Computed density and band gap for crystals that contain sulfur

Calculations with PBEsol in the unnamed plane-wave code gave the density and band gap of 7 crystals that contain sulfur, which are collected in the table below. The mean atomic mass given in the table was not a result of the calculations but followed from the chemical formula.

```
crystal             density (g/cm³)  mean atomic mass (u)  band gap (eV)
Hg2SeS (P3m1)                   7.9                 128.1           0.00
ZnCoPb2S4 (P4/mmm)              5.8                  83.4           0.00
Zn4Se3S (P-6m2)                 5.0                  66.3           0.31
GaAg2BS4 (I-4)                  4.8                  53.1           1.55
CdCu2SiS4 (I-4)                 4.4                  49.5           1.20
Zr2SN2 (P6_3/mmc)               5.7                  48.5           0.54
CuS (P6_3mc)                    4.7                  47.8           0.00
```

Of the crystals in the table, Hg2SeS had the highest density, at 7.9 g/cm³, and CdCu2SiS4 the lowest, at 4.4 g/cm³. On the whole, where the mean atomic mass was higher, the density was higher too. One exception was GaAg2BS4, whose mean atomic mass of 53.1 u was higher than the 48.5 u of Zr2SN2, while its density, 4.8 g/cm³, was lower than that of Zr2SN2, 5.7 g/cm³. Since density is the mean atomic mass divided by the volume per atom, the larger volume per atom of GaAg2BS4 (18.25 Å³, compared with 14.22 Å³ for Zr2SN2) accounted for its lower density, although its atoms were heavier. Band gaps calculated with PBEsol are usually smaller than measured ones.